## Status of the mean nearest-neighbour distance and density calculations for crystals of space group P3m1

The table below lists the mean nearest-neighbour distance and density I have calculated so far for 11 crystals of space group P3m1, using PBEsol in GPAW 26.7.0. I list the mean atomic mass for reference. It comes from the chemical formula, not from the calculations.

```
crystal      mean nearest-neighbour distance (Å)  density (g/cm³)  mean atomic mass (u)
CdSn2Se2S                                 2.8515             6.21                 89.97
Hg3Te2Se                                  2.7398             7.93                155.99
Al2Ga2Sb3As                               2.5790             4.82                 79.20
Cd5HgS6                                   2.5221             5.33                 79.58
CoRh                                      2.5163            10.93                 80.92
LaAgSeO                                   2.4321             6.20                 85.44
Ta2WMo2C5                                 2.1922            12.47                 79.77
TiCrAlC                                   2.1755             4.76                 34.71
Al3P2N                                    2.1343             2.57                 26.15
Nb3Al3C4                                  2.1016             5.47                 40.77
Si4SnC5                                   1.9026             4.23                 29.11
```

Among these results, Si4SnC5 has the smallest mean nearest-neighbour distance (1.9026 Å) and CdSn2Se2S the largest mean nearest-neighbour distance (2.8515 Å). I see a general tendency for a higher mean atomic mass to go with a larger mean nearest-neighbour distance. The trend does not hold for LaAgSeO and Al2Ga2Sb3As. Although the mean atomic mass of LaAgSeO is higher (85.44 u compared with 79.20 u), its mean nearest-neighbour distance of 2.4321 Å is smaller than the 2.5790 Å of Al2Ga2Sb3As.